Calculated formation energy and entropy at 298 K of crystals of space group P4/nmm

For 12 crystals of space group P4/nmm, the table gives the formation energy and entropy at 298 K. The calculations used PET-OMAD-S as implemented in UPET.

```
crystal  formation energy (eV/atom)  entropy at 298 K (J/(K·mol of atoms))
RuWN                         -0.192                                  23.18
TaRuN                        -0.732                                  25.11
ZrSiSe                       -1.186                                  27.52
SrHBr                        -1.505                                  30.10
NaZnP                        -0.407                                  32.42
TaMo                         -0.116                                  33.09
TiAg                         -0.070                                  34.29
CuW                           0.303                                  35.09
Cu2As                         0.011                                  38.56
KLiTe                        -1.075                                  38.61
HfSnSe                       -0.765                                  38.70
YAgSb2                       -0.681                                  42.92
```

Across the table, the formation energy does not predict the entropy at 298 K in any clear way. The formation energy is highest for CuW and lowest for SrHBr.